### Results for films with (010) faces: density of states near the Fermi level, surface energy and band gap

This entry records the density of states near the Fermi level, surface energy and band gap of 10 films with (010) faces. The values came from r2SCAN calculations run in VASP.

```
crystal        crystal structure    film  DOS within 0.2 eV of the Fermi level (states/eV per atom)  surface energy (J/m²)  band gap (eV)
Na6ZnGe2(010)               C2/m  10.4 Å                                                       0.20                    0.5          0.000
TiNbAl6(010)                C2/m   9.5 Å                                                       0.54                    2.1          0.000
NiSi(010)                   Pmmn   8.1 Å                                                       0.29                    1.8          0.000
Ta2WMo2(010)                Fmmm   6.9 Å                                                       0.94                    3.0          0.000
HfTiN(010)                  Cmmm   7.5 Å                                                       0.81                    2.8          0.000
NiPdSi2(010)                Pmmn   6.6 Å                                                       0.29                    1.3          0.000
NiSb2(010)                  Pnnm  15.7 Å                                                       0.44                    0.8          0.000
MoAs2(010)                  C2/m   6.6 Å                                                       0.65                    1.5          0.000
TiNb2N3(010)                Cmcm  15.3 Å                                                       0.41                    2.2          0.000
TaW(010)                    Cmme   6.9 Å                                                       0.93                    3.1          0.000
```

The highest surface energy in the table was found for TaW(010), at 3.1 J/m². The lowest surface energy was that of Na6ZnGe2(010), at 0.5 J/m². Crystals with a higher surface energy mostly had a higher density of states near the Fermi level as well. Against this tendency, the density of states near the Fermi level of TiNb2N3(010) (0.41 states/eV per atom) was lower than that of MoAs2(010) (0.65 states/eV per atom), even though TiNb2N3(010) had the higher surface energy (2.2 J/m² against 1.5 J/m²). Averaged over the 3 crystals that contain nickel, the surface energy was 1.3 J/m², against 2.2 J/m² for the rest.